**A table of densities of states near the Fermi level for crystals of space group Cmmm**

We calculated the densities of states near the Fermi level of 7 crystals of space group Cmmm with r2SCAN, using GPAW 26.7.0, and collected the results in the table. You can get the mean atomic mass from the formula alone, without any calculation of the crystal.

```
crystal     DOS within 0.2 eV of the Fermi level (states/eV per atom)  mean atomic mass (u)
HfTiCo4Ge4                                                        0.6                    75
AuPd3                                                             1.4                   129
TaSeO                                                             0.4                    92
HfSnS4                                                            0.0                    71
RuSiO4                                                            0.4                    32
TiTa3C4                                                           0.3                    80
TaCr                                                              0.8                   116
```

Among these crystals, HfSnS4 has the lowest density of states near the Fermi level (0.0 states/eV per atom) and AuPd3 the highest (1.4 states/eV per atom). There is a clear tendency in the table. Crystals whose mean atomic mass is higher usually have a density of states near the Fermi level that is higher. An exception is TaSeO: its mean atomic mass is higher than that of HfTiCo4Ge4 (92 u against 75 u), yet its density of states near the Fermi level is lower (0.4 states/eV per atom against 0.6 states/eV per atom).